# Crystals of space group P2/m that contain sulfur: lattice parameter b, volume per atom, lattice parameter c and density of states near the Fermi level

Here are 12 crystals of space group P2/m that contain sulfur with their lattice parameter b, volume per atom, lattice parameter c and density of states near the Fermi level. The values come from rev-vdW-DF2 calculations run in CP2K.

| crystal | b (Å) | volume per atom (Å³) | c (Å) | DOS within 0.2 eV of the Fermi level (states/eV per atom) |
|---|---|---|---|---|
| ZrSnSe2S2 | 3.76 | 24.79 | 6.596 | 0.238 |
| TaSnS4 | 3.57 | 22.07 | 6.574 | 0.396 |
| NbSnS4 | 3.58 | 22.05 | 6.555 | 0.448 |
| TiSnS4 | 3.57 | 21.13 | 6.345 | 0.193 |
| PtReS4 | 3.34 | 18.13 | 6.312 | 0.544 |
| PtMoS4 | 3.41 | 18.63 | 6.222 | 0.559 |
| PtWS4 | 3.41 | 18.93 | 6.218 | 0.467 |
| ScNbS4 | 3.52 | 20.57 | 6.182 | 0.139 |
| ZrTaS4 | 3.47 | 20.36 | 6.055 | 0.350 |
| HfNbS4 | 3.47 | 20.43 | 6.050 | 0.398 |
| TaPtS4 | 3.51 | 19.62 | 5.987 | 0.554 |
| TaWS4 | 3.28 | 18.33 | 5.895 | 0.519 |

As a rule, though with exceptions, the lattice parameter b is larger where the volume per atom is larger. Compare HfNbS4 and TaPtS4: HfNbS4 has a volume per atom of 20.43 Å³ and TaPtS4 one of 19.62 Å³, so HfNbS4 has the larger volume per atom. Its lattice parameter b is smaller, though: 3.47 Å for HfNbS4, 3.51 Å for TaPtS4.

ZrSnSe2S2 has the largest volume per atom in the table at 24.79 Å³, and PtReS4 the smallest at 18.13 Å³. Splitting the table: 4 crystals contain tin, and their mean volume per atom is 22.51 Å³, against 19.38 Å³ for the remaining ones.